Crystals of space group Imm2 that contain oxygen: calculated Young's modulus and minimum optical phonon frequency

This table collects calculated Young's modulus and minimum optical phonon frequency for 11 crystals of space group Imm2 that contain oxygen, obtained with SevenNet-0 in SevenNet.

| crystal | Young's modulus (GPa) | min. optical phonon at Γ (cm⁻¹) |
|---|---|---|
| ScTa2FeO8 | 217.42 | 100 |
| Ti2NbSnO8 | 204.81 | 88 |
| Mg2Zn3O5 | 111.48 | 86 |
| NbAlO4 | 80.99 | 82 |
| HfWSiGeO8 | 230.84 | 70 |
| Mg2Cu3O5 | 51.06 | 67 |
| AlGaCu2O4 | 154.05 | 52 |
| BaRu2PbO6 | 99.40 | 49 |
| ZrHfSiGeO8 | 275.29 | 47 |
| Zn4Cd3O7 | 80.08 | 41 |
| NaLaSn2O6 | 141.75 | 40 |

The minimum optical phonon frequency ranges from 40 cm⁻¹ for NaLaSn2O6 to 100 cm⁻¹ for ScTa2FeO8. The minimum optical phonon frequency does not follow the Young's modulus in any clear way here. Almost the same Young's modulus (80.99 GPa for NbAlO4, 80.08 GPa for Zn4Cd3O7) goes with a clearly different minimum optical phonon frequency (82 cm⁻¹ against 41 cm⁻¹).